The table below lists the calculated transverse speed of sound, density, elastic constant C12 and elastic constant C11 of 16 crystals of space group P3m1. All values were obtained with PET-MAD-S 1.6 in UPET 0.3.1.

\begin{tabular}{lrrrr}
\hline
crystal & transverse speed of sound (km/s) & density (g/cm³) & C12 (GPa) & C11 (GPa) \\
\hline
Nb2V2CN3 & 5.360 & 7.19 & 125 & 521 \\
Y3Al2InN6 & 3.127 & 4.77 & 91 & 198 \\
Mg5HgTe4Se2 & 1.743 & 4.36 & 32 & 58 \\
SiSnC & 3.578 & 5.08 & 58 & 205 \\
Zn6TeSe3S2 & 2.421 & 5.03 & 45 & 103 \\
Si5Ge6C & 3.556 & 4.13 & 57 & 153 \\
Al2InBAs4 & 2.952 & 4.53 & 48 & 121 \\
Nb4CS3 & 3.655 & 6.73 & 110 & 268 \\
CsRbHfF6 & 1.604 & 5.16 & 22 & 48 \\
Ta3VC2 & 2.968 & 13.04 & 114 & 415 \\
MgCdHgS3 & 1.793 & 4.85 & 48 & 83 \\
Mg5Hg3SeS7 & 1.979 & 4.36 & 47 & 79 \\
Al2GaAs3 & 3.077 & 4.21 & 41 & 128 \\
ScAlIn2N4 & 3.375 & 5.31 & 109 & 235 \\
CdHg2S3 & 1.372 & 6.52 & 48 & 78 \\
Mg3Te2Se & 2.015 & 3.62 & 28 & 62 \\
\hline
\end{tabular}

The spread in elastic constant C12 is bounded by CsRbHfF6, at 22 GPa, and Nb2V2CN3, at 125 GPa. As a rule, though not without exceptions, the elastic constant C11 rises with the elastic constant C12. The tendency does not hold everywhere. For CdHg2S3, the elastic constant C12 is 48 GPa, above the 41 GPa of Al2GaAs3, but the elastic constant C11 of CdHg2S3, 78 GPa, is lower than that of Al2GaAs3, 128 GPa. Calculations of this kind cannot show whether all of these crystals can actually be made, and some of them exist only on paper.